### Crystals that contain indium, calculated elastic constant C12, Fermi velocity and volume per atom

The table below lists the elastic constant C12, Fermi velocity and volume per atom of 11 crystals that contain indium, calculated with PBE in VASP.

```
crystal      structure  C12 (GPa)  mean Fermi velocity (×10⁵ m/s)  volume per atom (Å³)
InFeCo2        Heusler      134.9                            5.25                13.331
InCu3       Cu3Au type       98.6                           11.56                14.446
InAg2Au        Heusler       91.2                           12.85                19.025
InCuAgPd          P3m1       77.3                            8.34                17.199
AlInAu    half-Heusler       65.7                           11.70                21.510
InAg3            P-6m2       62.0                           11.28                19.524
In3Ni           P4/mmm       49.3                            7.31                21.530
In2Au     antifluorite       42.1                           11.57                24.962
InPb         CsCl type       38.4                           12.45                29.891
In3Au           P4/mmm       35.9                            9.70                24.670
Li2InTl          F-43m       29.9                            7.36                21.604
```

In most cases, the crystals with the larger volume per atom showed the lower elastic constant C12. Comparing In2Au with Li2InTl gave an exception. In2Au had a larger volume per atom, 24.962 Å³ against 21.604 Å³, and still an elastic constant C12 that was higher, 42.1 GPa against 29.9 GPa. At the top of the range for elastic constant C12 was InFeCo2 with 134.9 GPa. At the bottom was Li2InTl with 29.9 GPa.